**Computed minimum optical phonon frequency, density, lattice parameter a and maximum zone-centre phonon frequency without LO shift of crystals of space group P-62m**

We calculate the minimum optical phonon frequency, density, lattice parameter a and maximum zone-centre phonon frequency without LO shift of 7 crystals of space group P-62m with GFN1-xTB, using tblite, and collect the results in the table below.

```
crystal  min. optical phonon at Γ (cm⁻¹)  density (g/cm³)  a (Å)  max. phonon at Γ, no LO shift (cm⁻¹)
B6PN5                               -231              2.3   4.57                               1375.86
ScB5P6                              -338              2.6   5.89                                877.81
InB5P6                              -385              2.8   5.94                                963.50
B6AsN5                              -202              3.0   4.62                               1385.93
SiGe5                                 53              4.5   7.03                                370.64
Ge5Sn                                 44              5.3   7.18                                238.08
Ge5C                                  61              5.3   6.64                                791.30
```

Averaging over the 3 crystals that contain germanium, we obtain a density of 5.0 g/cm³. The remaining crystals average 2.7 g/cm³. In most cases a higher density comes with a larger lattice parameter a. A case that does not fit is the comparison of B6AsN5 (density 3.0 g/cm³, lattice parameter a 4.62 Å) with ScB5P6 (density 2.6 g/cm³, lattice parameter a 5.89 Å), where the higher density is accompanied by a smaller lattice parameter a. Each negative frequency in the table represents an imaginary phonon frequency. Its presence tells us that the structure, in this form, is not stable.